## Crystals that contain silicon compared by mean nearest-neighbour distance and density

For 16 crystals that contain silicon, the table gives mean nearest-neighbour distance and density as calculated with PBE in the unnamed plane-wave code. The column of mean atomic mass follows from the formula alone.

```json
[
  {"crystal": "Pt8Si7Ge", "structure": "Pm", "mean nearest-neighbour distance (Å)": 2.4408, "density (g/cm³)": 12.19, "mean atomic mass (u)": 114.4},
  {"crystal": "Zr4Pd3PtSi4", "structure": "Pm", "mean nearest-neighbour distance (Å)": 2.5869, "density (g/cm³)": 8.27, "mean atomic mass (u)": 82.6},
  {"crystal": "LuNbSi2", "structure": "Pmc2_1", "mean nearest-neighbour distance (Å)": 2.5739, "density (g/cm³)": 7.77, "mean atomic mass (u)": 81.0},
  {"crystal": "ZrHfSi2Se2", "structure": "P4mm", "mean nearest-neighbour distance (Å)": 2.6798, "density (g/cm³)": 7.05, "mean atomic mass (u)": 80.6},
  {"crystal": "HfTiSi2", "structure": "Pmmm", "mean nearest-neighbour distance (Å)": 2.6961, "density (g/cm³)": 7.27, "mean atomic mass (u)": 70.6},
  {"crystal": "BaSi2", "structure": "P4_332", "mean nearest-neighbour distance (Å)": 2.7693, "density (g/cm³)": 4.18, "mean atomic mass (u)": 64.5},
  {"crystal": "Si3Ge4Sn2C", "structure": "Imm2", "mean nearest-neighbour distance (Å)": 2.3659, "density (g/cm³)": 4.71, "mean atomic mass (u)": 62.4},
  {"crystal": "HfTi2NbSi4", "structure": "Pmmm", "mean nearest-neighbour distance (Å)": 2.6286, "density (g/cm³)": 6.32, "mean atomic mass (u)": 59.9},
  {"crystal": "BaSrSi4", "structure": "C222_1", "mean nearest-neighbour distance (Å)": 2.7136, "density (g/cm³)": 3.80, "mean atomic mass (u)": 56.2},
  {"crystal": "ZrCo2Si2", "structure": "I4/mmm", "mean nearest-neighbour distance (Å)": 2.3744, "density (g/cm³)": 6.50, "mean atomic mass (u)": 53.1},
  {"crystal": "V3WSi8", "structure": "Immm", "mean nearest-neighbour distance (Å)": 2.5557, "density (g/cm³)": 5.94, "mean atomic mass (u)": 46.8},
  {"crystal": "Cu2SiP2", "structure": "Pmmm", "mean nearest-neighbour distance (Å)": 2.3674, "density (g/cm³)": 4.65, "mean atomic mass (u)": 43.4},
  {"crystal": "Co3RuSi8", "structure": "R-3m", "mean nearest-neighbour distance (Å)": 2.3126, "density (g/cm³)": 5.19, "mean atomic mass (u)": 41.9},
  {"crystal": "Si4PbC5", "structure": "R3m", "mean nearest-neighbour distance (Å)": 1.9147, "density (g/cm³)": 5.27, "mean atomic mass (u)": 38.0},
  {"crystal": "Si3C", "structure": "R3m", "mean nearest-neighbour distance (Å)": 2.0312, "density (g/cm³)": 2.70, "mean atomic mass (u)": 24.1},
  {"crystal": "SiC", "structure": "Amm2", "mean nearest-neighbour distance (Å)": 1.8630, "density (g/cm³)": 3.01, "mean atomic mass (u)": 20.0}
]
```

Crystals with a larger mean nearest-neighbour distance mostly have a higher mean atomic mass as well, though not without exceptions. Against the trend, the mean atomic mass of BaSrSi4 (56.2 u) is lower than that of Pt8Si7Ge (114.4 u), even though the mean nearest-neighbour distance of BaSrSi4 is larger, 2.7136 Å against 2.4408 Å. The mean nearest-neighbour distance is largest for BaSi2 (2.7693 Å) and smallest for SiC (1.8630 Å).